## Mean nearest-neighbour distance, band gap and layer spacing, calculated for sheets that contain germanium

This table holds calculated mean nearest-neighbour distance, band gap and layer spacing for 10 sheets that contain germanium. The method was r2SCAN+rVV10, and the program was the unnamed code.

```
crystal                    form  mean nearest-neighbour distance (Å)  band gap (eV)  layer spacing (Å)
ZnGeSn2O4              2 layers                                2.014           1.40              4.777
Ge2SnSe3S3             2 layers                                2.495           0.49              6.091
MnGeTe3                2 layers                                2.596           0.00              6.875
Ge2Te3                 2 layers                                2.612           0.00              7.094
ScGe2SbS5    parallel, S over S                                2.625           0.00             16.042
GeSnI2Br2              2 layers                                2.922           1.88              6.720
Ge2Sb4Te7Se            2 layers                                2.936           0.00             14.034
Y2GeI2                 2 layers                                2.993           0.41             10.544
GeBi2Te4               2 layers                                3.012           0.94             14.268
GeSnBi4Te8             2 layers                                3.039           0.81             14.081
```

GeSnBi4Te8 has the largest mean nearest-neighbour distance in the table, 3.039 Å. The smallest belongs to ZnGeSn2O4, with 2.014 Å. Mean nearest-neighbour distance and layer spacing tend to rise together in this table.

An exception is Y2GeI2. Its mean nearest-neighbour distance, 2.993 Å, is larger than that of ScGe2SbS5, 2.625 Å, but its layer spacing, 10.544 Å, is smaller than the 16.042 Å of ScGe2SbS5. Layer spacing values of 6.720 Å for GeSnI2Br2 and 7.094 Å for Ge2Te3 give another exception: the layer spacing of GeSnI2Br2 is smaller, although its mean nearest-neighbour distance is larger (2.922 Å against 2.612 Å). For Ge2Te3 and ScGe2SbS5 the mean nearest-neighbour distances are nearly equal, 2.612 Å and 2.625 Å, while the layer spacings differ clearly, 7.094 Å and 16.042 Å.